Computed mean nearest-neighbour distance and density of states near the Fermi level for crystals that contain gallium

For 14 crystals that contain gallium, the mean nearest-neighbour distance and density of states near the Fermi level come from calculations with r2SCAN+rVV10 in VASP 6.6.1. The table collects them. The mean atomic mass comes from the formula, not from the calculations.

| crystal | structure | mean nearest-neighbour distance (Å) | mean atomic mass (u) | DOS within 0.2 eV of the Fermi level (states/eV per atom) |
|---|---|---|---|---|
| LaGa2Pt3 | P6/mmm | 2.6810 | 143.9 | 0.32 |
| Ga2InSbP2 | P3m1 | 2.4659 | 73.0 | 0.10 |
| Li2GaPt | F-43m | 2.5928 | 69.7 | 0.32 |
| BaGa2H2 | P-3m1 | 1.8730 | 55.8 | 0.04 |
| Li2GaAu | F-43m | 2.6605 | 70.1 | 0.28 |
| ZnGa3 | Cu3Au type | 2.8597 | 68.6 | 0.28 |
| AlGa2SbN2 | P3m1 | 2.0653 | 52.7 | 0.18 |
| Al3GaSbN3 | P3m1 | 2.0082 | 39.3 | 0.13 |
| Ga2In2SbN3 | P3m1 | 2.1151 | 66.6 | 0.14 |
| GaNi3 | Cu3Au type | 2.4963 | 61.5 | 0.60 |
| GaAuH4 | Cmmm | 1.5960 | 45.1 | 0.01 |
| HfGaNi2 | Heusler | 2.5974 | 91.4 | 0.66 |
| Ga2Fe2Te5 | P-3m1 | 2.6559 | 98.8 | 0.68 |
| GaAlAs2 | P4/mmm | 2.6297 | 61.6 | 0.48 |

At the top of the range in density of states near the Fermi level is Ga2Fe2Te5, with 0.68 states/eV per atom. At the bottom is GaAuH4, with 0.01 states/eV per atom. As a tendency, the density of states near the Fermi level is higher in crystals whose mean nearest-neighbour distance is larger.

Compare ZnGa3 with HfGaNi2. The mean nearest-neighbour distance is 2.8597 Å for ZnGa3 and 2.5974 Å for HfGaNi2. The density of states near the Fermi level is 0.28 states/eV per atom for ZnGa3 and 0.66 states/eV per atom for HfGaNi2, so it is lower for the crystal with the larger mean nearest-neighbour distance. Li2GaAu and GaNi3 form one more exception. The mean nearest-neighbour distance is larger for Li2GaAu (2.6605 Å) than for GaNi3 (2.4963 Å). The density of states near the Fermi level, however, is lower for Li2GaAu. It is 0.28 states/eV per atom, compared with 0.60 states/eV per atom for GaNi3.

Whether every crystal in this list can be made is not shown by these calculations. Some are known only on paper.